The table below lists the net spin moment per atom and volume per atom of 11 crystals that contain nickel, all calculated with PBEsol in VASP.

| crystal | net moment per atom (μB) | volume per atom (Å³) |
|---|---|---|
| LiNiO2 (R-3m) | 0.2 | 8.25 |
| FeNi3 (P4/mmm) | 1.1 | 10.56 |
| Ni2Cu2Rh (I4/mmm) | 0.3 | 11.51 |
| FeNiSb (half-Heusler) | 1.1 | 15.95 |
| Fe8Ni3Pt (P-3m1) | 1.9 | 11.59 |
| Mn3NiN (P4/mmm) | 0.9 | 10.19 |
| Fe2Co3Ni (Pmm2) | 1.7 | 10.66 |
| Fe6Ni2AsP3 (Pm) | 0.6 | 10.91 |
| Co3Ni (C2/m) | 1.4 | 10.35 |
| Fe4Ni4Ir (I4/mmm) | 1.4 | 11.18 |
| CoNi2Cu6Pt3 (Pmm2) | 0.1 | 12.19 |

The net spin moment per atom does not appear to follow the volume per atom in any clear way for this set of crystals. The volume per atom ranges from 8.25 Å³ for LiNiO2 up to 15.95 Å³ for FeNiSb.